Calculated band gaps of crystals of four elements

Using PBEsol as implemented in FLEUR MaX-R8.1, the band gaps of 7 crystals of four elements were calculated. The results are shown below. Structural relaxation had been done earlier, with r2SCAN. The mean atomic mass follows from the formula, so it is not a calculated result.

```
crystal     structure  band gap (eV)  mean atomic mass (u)
TiPbSO2        P4/mmm            0.1                  63.8
HfTaMoC3        P-3m1            0.0                  81.9
LaLuAl2O6       I-42m            3.8                  46.4
Hf2WMoSi8        Cmm2            0.0                  71.8
Ga2InAgS4        I4/m            0.2                  61.3
NiPt2IrSi4         Pm            0.0                  94.2
AlGa4InP6        P3m1            1.0                  50.5
```

Taken as a whole, the table shows a tendency for the band gap to be smaller in crystals whose mean atomic mass is higher.